This table gives the band gap on the k-point mesh and net spin moment per atom of 9 crystals of four elements. The values come from r2SCAN calculations run in VASP. The crystal structures had been relaxed with PBE+U before these calculations. Zero stands for any gap under 0.1 eV.

```
crystal      structure  gap on the k-point mesh (eV)  net moment per atom (μB)
Mn3Ag2BiO8        R-3m                           0.0                      0.71
RbK2Fe3F9     P6_3/mmc                           0.0                      0.54
MgCoSnO4          Pnma                           0.5                      0.43
KNa4MnO4        Pmn2_1                           1.4                      0.40
NaCr3Al4O12        R-3                           0.0                      0.35
NaTi3FeO8           Cm                           2.1                      0.00
RbScCo2F10        Pmma                           1.1                      0.00
FeAgHgF6         P-31c                           1.3                      0.00
Cs2FeAg3O4        Ibam                           0.6                      0.00
```

Among the crystals, 4 contain iron. Their mean net spin moment per atom is 0.14 μB, against 0.38 μB for the rest. The net spin moment per atom and the band gap on the k-point mesh tend to move in opposite directions. Where the net spin moment per atom is larger, the band gap on the k-point mesh is mostly smaller. Against the trend, the band gap on the k-point mesh of KNa4MnO4 is larger than that of Cs2FeAg3O4, at 1.4 eV against 0.6 eV. This holds although the net spin moment per atom of KNa4MnO4 is larger, at 0.40 μB against 0.00 μB.